## Comparison of bulk modulus and elastic constant C13 across crystals of space group P4_2/mnm

The values of bulk modulus and elastic constant C13 shown here for 9 crystals of space group P4_2/mnm come from PBEsol calculations carried out in Quantum ESPRESSO 7.5.

| crystal | bulk modulus (GPa) | C13 (GPa) |
|---|---|---|
| SiO2 | 286 | 178.5 |
| TiO2 | 227 | 159.8 |
| SnO2 | 191 | 143.3 |
| MgP2O6 | 237 | 141.1 |
| BeO | 206 | 117.4 |
| MgAs2O6 | 192 | 117.1 |
| CdO | 91 | 97.5 |
| MgS | 52 | 48.1 |
| ZnSe | 58 | 44.6 |

Of all the entries, SiO2 comes out with the highest elastic constant C13 (178.5 GPa) and ZnSe with the lowest elastic constant C13 (44.6 GPa). The bulk modulus and the elastic constant C13 go roughly together in this table, in that a higher bulk modulus usually comes with a higher elastic constant C13. Comparing BeO and SnO2 shows an exception. The bulk modulus is higher for BeO (206 GPa) than for SnO2 (191 GPa). The elastic constant C13, however, is lower for BeO (117.4 GPa) than for SnO2 (143.3 GPa).